Ionisation energy, minimum direct gap and electron affinity in a set of films that contain magnesium

For this report, the ionisation energy, minimum direct gap and electron affinity of 14 films that contain magnesium were calculated with r2SCAN using VASP, and the results are collected in the following table. These calculations start from crystal structures which had been relaxed with PBE beforehand.

| crystal | crystal structure | film | ionisation energy (eV) | minimum direct gap (eV) | electron affinity (eV) |
|---|---|---|---|---|---|
| Mg2Pb(111) | antifluorite | 4.0 Å | 3.632 | 0.357 | 3.3 |
| CaMg2Bi2(11-20) | P-3m1 | 9.6 Å | 4.319 | 1.031 | 3.3 |
| MgBe2Pb2S5(100) | C2/m | 19.3 Å | 5.556 | 1.325 | 4.8 |
| Mg5CdO6(100) | C2/m | 13.9 Å | 4.578 | 1.561 | 3.0 |
| BaMg2P2(11-20) | P-3m1 | 13.2 Å | 4.211 | 1.889 | 2.5 |
| MgPbTeSe(11-20) | R3m | 8.5 Å | 5.308 | 2.111 | 3.4 |
| MgCdO2(110) | P4/mmm | 11.5 Å | 4.337 | 2.423 | 3.4 |
| MgTe(10-10) | P6_3mc | 12.0 Å | 5.838 | 2.428 | 3.4 |
| MgZnO2(11-20) | R3m | 8.2 Å | 5.784 | 2.473 | 3.4 |
| MgTi2O5(001) | Cmcm | 15.2 Å | 6.412 | 2.943 | 3.9 |
| Mg2SeS(11-20) | R3m | 6.2 Å | 6.199 | 3.317 | 2.9 |
| MgHf2O5(010) | Cmcm | 10.4 Å | 7.465 | 4.111 | 3.4 |
| MgBeO2(11-20) | P3m1 | 9.1 Å | 5.627 | 4.141 | 1.5 |
| MgO(001) | rock salt | 8.5 Å | 5.490 | 4.158 | 1.3 |

The minimum direct gap ranges from 0.357 eV for Mg2Pb(111), which has the smallest minimum direct gap, up to 4.158 eV for MgO(001), which has the largest minimum direct gap. There is a tendency in the table for a higher ionisation energy to go together with a larger minimum direct gap, even if not every crystal fits it.

Not all crystals fit this pattern, as the case of MgBe2Pb2S5(100) and MgCdO2(110) shows: the ionisation energy of MgBe2Pb2S5(100) is higher (5.556 eV against 4.337 eV), while its minimum direct gap is smaller (1.325 eV against 2.423 eV). The 3 crystals that contain lead have a mean minimum direct gap of 1.264 eV, compared with 2.770 eV for the rest.